**Survey of volume per atom and formation energy across crystals that contain manganese**

Listed below are 8 crystals that contain manganese together with their volume per atom and formation energy, each obtained from a PBE+U calculation in VASP 6.6.1.

| crystal | structure | volume per atom (Å³) | formation energy (eV/atom) |
|---|---|---|---|
| Mn5CoO8 | C2/m | 11.5 | -1.82 |
| NbMnO3 | R3c | 12.1 | -2.50 |
| Nb2MnFe2O8 | C2/c | 12.2 | -2.45 |
| MnCu2F6 | P2_1/c | 12.5 | -2.20 |
| NaMnF3 | Pnma | 13.3 | -2.98 |
| BaSr2MnF10 | Cmcm | 14.7 | -3.48 |
| Zr2MnCuF11 | C2/m | 15.0 | -3.50 |
| Rb4Mn3CdF12 | Cmmm | 16.6 | -2.95 |

In terms of formation energy, Mn5CoO8 (-1.82 eV/atom) and Zr2MnCuF11 (-3.50 eV/atom) mark the two ends of the range. On balance, a higher formation energy goes with a smaller volume per atom in this set. An exception is MnCu2F6 compared with NbMnO3: although the formation energy of MnCu2F6 is higher (-2.20 eV/atom against -2.50 eV/atom), its volume per atom is larger (12.5 Å³ against 12.1 Å³). Although the formation energy of NaMnF3 (-2.98 eV/atom) is close to that of Rb4Mn3CdF12 (-2.95 eV/atom), their volumes per atom differ markedly: 13.3 Å³ against 16.6 Å³. Among the crystals that contain oxygen, 3 in all, the mean formation energy comes to -2.26 eV/atom, whereas the other entries give a mean of -3.02 eV/atom.